### Table of volume per atom and band gap for crystals that contain fluorine

For 11 crystals that contain fluorine, the volume per atom and band gap were calculated with PBEsol. The program used was VASP. The table below shows the results. Unlike the other columns, the mean atomic mass is fixed by the formula and needs no calculation.

| crystal | volume per atom (Å³) | band gap (eV) | mean atomic mass (u) |
|---|---|---|---|
| CdF2 (P3_121) | 13.01 | 2.061 | 50 |
| BiHF2 (P4/mmm) | 21.85 | 0.000 | 62 |
| Na3Cl2F (I4/mmm) | 19.20 | 4.873 | 26 |
| KNaF2 (P4/mmm) | 16.11 | 5.564 | 25 |
| Li3AgF4 (Im-3m) | 10.25 | 1.746 | 26 |
| CsF (CsCl type) | 23.15 | 6.016 | 76 |
| Zr2HfMoF12 (R-3m) | 17.63 | 0.000 | 43 |
| NaLi3F4 (Pm-3m) | 9.40 | 7.771 | 15 |
| YH2F (P4/mmm) | 19.26 | 2.302 | 27 |
| In2PF (P4/nmm) | 20.83 | 0.000 | 70 |
| ZrF (P4_2/mmc) | 15.85 | 0.000 | 55 |

The largest volume per atom in the table belongs to CsF (23.15 Å³), and the smallest to NaLi3F4 (9.40 Å³). In general, the mean atomic mass is higher where the volume per atom is larger, although there are exceptions. The tendency does not hold for Na3Cl2F and CdF2. For Na3Cl2F, the volume per atom is 19.20 Å³ and the mean atomic mass is 26 u. For CdF2, they are 13.01 Å³ and 50 u. So Na3Cl2F has the larger volume per atom but the lower mean atomic mass. Although KNaF2 and ZrF are almost equal in volume per atom (16.11 Å³, 15.85 Å³), they differ clearly in mean atomic mass (25 u, 55 u).